### Table of minimum optical phonon frequency, shear modulus, bulk modulus and maximum zone-centre phonon frequency without LO shift for crystals of space group Imm2

For 10 crystals of space group Imm2 I calculated the minimum optical phonon frequency, shear modulus, bulk modulus and maximum zone-centre phonon frequency without LO shift with PET-MAD-S 1.6, using UPET, and collected the results below.

| crystal | min. optical phonon at Γ (cm⁻¹) | shear modulus (GPa) | bulk modulus (GPa) | max. phonon at Γ, no LO shift (cm⁻¹) |
|---|---|---|---|---|
| GeSnC14 | 196.2 | 139.28 | 280 | 1195 |
| TiSi4C5 | 188.1 | 129.90 | 208 | 882 |
| ScHfW2Mo2 | 131.2 | 81.54 | 165 | 306 |
| Al2Ga2InN5 | 105.0 | 102.27 | 184 | 767 |
| SnPb2C3 | 78.4 | 63.62 | 96 | 585 |
| TaNbTeC | 78.2 | 89.43 | 146 | 496 |
| SrZn2Ga2 | 63.2 | 33.72 | 56 | 190 |
| Ga5Sb2As2P | 57.8 | 37.89 | 59 | 337 |
| AlIn2As2P | 55.9 | 31.71 | 63 | 377 |
| GaInTeS2 | 37.6 | 15.73 | 24 | 363 |

The highest bulk modulus belongs to GeSnC14 (280 GPa), the lowest to GaInTeS2 (24 GPa). Shear modulus and bulk modulus tend to move together here. The crystals with a higher shear modulus mostly show a higher bulk modulus.

Compare TaNbTeC and ScHfW2Mo2: TaNbTeC has a shear modulus of 89.43 GPa and ScHfW2Mo2 one of 81.54 GPa, so TaNbTeC has the higher shear modulus. Its bulk modulus is lower, though: 146 GPa for TaNbTeC, 165 GPa for ScHfW2Mo2. Mean bulk modulus: 182 GPa for the 4 crystals that contain carbon, 92 GPa for all others.